Young's modulus, band gap and elastic constant C33 of crystals of space group R3m

The table below lists the Young's modulus, band gap and elastic constant C33 of 6 crystals of space group R3m, all calculated with vdW-DF-cx in SIESTA.

| crystal | Young's modulus (GPa) | band gap (eV) | C33 (GPa) |
|---|---|---|---|
| ZnGeN2 | 196 | 0.0 | 299.48 |
| GeTe | 92 | 0.6 | 75.03 |
| AlCdSbSe | 56 | 0.5 | 94.62 |
| AlHgSbSe | 54 | 0.0 | 96.33 |
| GaIn3Sb2As2 | 54 | 0.0 | 92.72 |
| Mg2PI | 23 | 1.2 | 35.33 |

The 3 crystals that contain antimony have a mean band gap of 0.2 eV, compared with 0.6 eV for the others. Crystals with a larger band gap tend to have a lower elastic constant C33, although the trend is not without exceptions. One departure concerns AlCdSbSe and GaIn3Sb2As2. The band gap is 0.5 eV for AlCdSbSe and 0.0 eV for GaIn3Sb2As2, while the elastic constant C33 is 94.62 GPa and 92.72 GPa respectively, so the elastic constant C33 of AlCdSbSe is higher despite the larger band gap.